**Crystals of space group P-6m2 that contain boron: calculated elastic constant C12, lattice parameter a and Young's modulus**

The following table gives the elastic constant C12, lattice parameter a and Young's modulus of 11 crystals of space group P-6m2 that contain boron, as calculated with PET-OMat-S in UPET 0.3.1.

```
crystal     C12 (GPa)   a (Å)  Young's modulus (GPa)
CrMoB4            134  2.9664                    533
VWB4              110  2.9775                    524
VMoB4             120  2.9763                    519
TaWB4             116  3.0309                    504
TaMoB4            113  3.0317                    493
NbWB4             121  3.0365                    484
CrFeB4            172  2.7905                    472
ZrWB4             101  3.0680                    460
VBC               194  2.7782                    251
Zn3Ge3B2C2         86  3.4719                    107
Cd3Ge3B2C2         95  3.5996                     59
```

Of the crystals in the table, Cd3Ge3B2C2 had the largest lattice parameter a, at 3.5996 Å, and VBC the smallest, at 2.7782 Å. Crystals with a larger lattice parameter a generally had a lower elastic constant C12. This did not hold for NbWB4 and VWB4. The lattice parameter a of NbWB4, 3.0365 Å, exceeded that of VWB4, 2.9775 Å, but the elastic constant C12 of NbWB4 was higher, at 121 GPa against 110 GPa.